For each of the 11 films that contain nitrogen below, the band gap and electron affinity were calculated with PBE0@PBE, using GPAW 26.7.0. Structural relaxation was carried out separately, with PBE, before these values were calculated.

| crystal | crystal structure | film | band gap (eV) | electron affinity (eV) |
|---|---|---|---|---|
| Ge2SnN4(010) | P2_1/m | 4.8 Å | 1.380 | 5.7 |
| InN(11-20) | – | 7 Å, In at the surface | 1.672 | 4.7 |
| Ge15P2N18(0001) | – | 8 Å, P at the surface | 2.807 | 4.2 |
| AlGaIn2N4(11-20) | P3m1 | 5.1 Å | 2.298 | 4.1 |
| SiGeN2O(100) | P2_1 | 4.8 Å | 4.814 | 3.4 |
| YAl2InN4(11-20) | P3m1 | 5.1 Å | 2.505 | 2.8 |
| Ta3N5(001) | Cmcm | 10.3 Å | 3.027 | 2.8 |
| Al3PN2(110) | Cmc2_1 | 10.1 Å | 3.802 | 2.8 |
| MgSiN2(11-20) | P3m1 | 7.8 Å | 3.710 | 2.4 |
| LiAgSi4N6(110) | – | 9 Å, Ag at the surface | 4.005 | 2.1 |
| LiSi2N3(110) | – | 9 Å, Li at the surface | 5.671 | 1.1 |

- The band gap ranges from 1.380 eV for Ge2SnN4(010) to 5.671 eV for LiSi2N3(110).
- There is a broad tendency for the electron affinity to fall as the band gap rises, with some exceptions.
- Compare SiGeN2O(100) and MgSiN2(11-20): the band gap is larger for SiGeN2O(100) (4.814 eV as opposed to 3.710 eV), yet the electron affinity of SiGeN2O(100) is larger, at 3.4 eV against 2.4 eV.
- Averaged over the 4 crystals that contain silicon, the band gap is 4.550 eV, compared with 2.499 eV for the others.